Volume per atom, minimum optical phonon frequency and density of crystals of space group P2_1/m

Calculated values (PET-MAD-S 1.6, UPET 0.3.1) of the volume per atom, minimum optical phonon frequency and density are listed for 14 crystals of space group P2_1/m. The mean atomic mass is not a calculated result. It follows from the formula.

```
crystal   mean atomic mass (u)  volume per atom (Å³)  min. optical phonon at Γ (cm⁻¹)  density (g/cm³)
ZrTaSi2                  82.09                 16.20                           110.46             8.41
Ba2ZnAsN                 85.79                 26.00                            58.20             5.48
CdAg2Sn                 111.72                 20.09                            41.26             9.23
Al2AsP                   39.96                 22.45                            54.19             2.96
SiGe2P4                  42.46                 22.99                          -118.58             3.07
VMoGe4                   72.90                 15.32                            94.33             7.90
ZrTiSiGe                 59.95                 16.84                           116.93             5.91
In2AsP                   83.88                 27.28                            40.24             5.11
TiIrSi2                  74.06                 14.13                            90.07             8.70
In6Se7                   95.52                 26.26                            21.96             6.04
Al2CuAu                  78.62                 15.56                            60.47             8.39
NbMoAs2                  84.67                 17.16                           110.21             8.19
CdSb2                   118.64                 28.40                            47.37             6.94
Si2GeSb4                 87.98                 32.80                           -41.03             4.45
```

The minimum optical phonon frequency is highest for ZrTiSiGe (116.93 cm⁻¹) and lowest for SiGe2P4 (-118.58 cm⁻¹). Crystals with a higher minimum optical phonon frequency mostly have a smaller volume per atom. An exception: the minimum optical phonon frequency of ZrTiSiGe is higher than that of TiIrSi2 (116.93 cm⁻¹ against 90.07 cm⁻¹), but its volume per atom is larger (16.84 Å³ against 14.13 Å³). Likewise, CdSb2 has a higher minimum optical phonon frequency than SiGe2P4 (47.37 cm⁻¹ compared with -118.58 cm⁻¹), whereas its volume per atom is larger (28.40 Å³ compared with 22.99 Å³). Mean minimum optical phonon frequency: -8.05 cm⁻¹ for the 3 crystals that contain phosphorus, 64.57 cm⁻¹ for the rest. The phonon table uses negative numbers to denote imaginary frequencies. An imaginary frequency means the structure is unstable in the form considered.